Volume per atom, formation energy and density in crystals of space group P6_3/mmc

For 8 crystals of space group P6_3/mmc, volume per atom, formation energy and density were calculated with PBEsol, using VASP 6.6.1. The table gives the results. The formula alone gives the mean atomic mass. It is not an output of the calculations.

\begin{tabular}{lrrrr}
\hline
crystal & volume per atom (Å³) & mean atomic mass (u) & formation energy (eV/atom) & density (g/cm³) \\
\hline
LaInGe & 25.259 & 108.79 & -0.594 & 7.152 \\
CdAg2 & 18.750 & 109.38 & 0.050 & 9.687 \\
CeAl3NiPd & 16.734 & 64.36 & -0.675 & 6.387 \\
LiCuSn & 16.388 & 63.07 & -0.247 & 6.390 \\
V3Sn & 15.029 & 67.88 & -0.060 & 7.500 \\
TiCo2 & 11.728 & 55.24 & -0.352 & 7.822 \\
Be2Fe & 8.296 & 24.62 & -0.281 & 4.928 \\
CrBeN2 & 7.005 & 22.26 & -0.801 & 5.275 \\
\hline
\end{tabular}

Of all entries, LaInGe shows the largest volume per atom (25.259 Å³) and CrBeN2 the smallest (7.005 Å³). Mostly, the volume per atom is larger in crystals whose mean atomic mass is higher. Against the trend, CdAg2 has a higher mean atomic mass than LaInGe, 109.38 u against 108.79 u, and a volume per atom that is smaller, 18.750 Å³ against 25.259 Å³.